Using VASP 6.6.1 at the PBEsol level, the volume per atom and lattice parameter c were worked out for 11 crystals of the NiAs type, as the table shows.

```
crystal,volume per atom (Å³),c (Å)
NiGe,13.61,4.867
OsSi,14.46,5.852
AlIr,15.50,5.882
PtS,16.18,5.493
CrTe,20.90,5.923
CdAu,21.70,5.400
GaSb,23.22,7.197
LiI,25.60,6.849
LuTe,26.45,7.638
BiSe,26.70,8.337
PbTe,33.97,7.852
```

Broadly, the crystals with the larger lattice parameters c were also those with the larger volumes per atom. One exception was AlIr compared with CdAu. Its lattice parameter c was larger, at 5.882 Å versus 5.400 Å, but its volume per atom, at 15.50 Å³, was smaller than the 21.70 Å³ of CdAu. Averaged over the 3 crystals that contain tellurium, the volume per atom came to 27.11 Å³. For the others it was 19.62 Å³.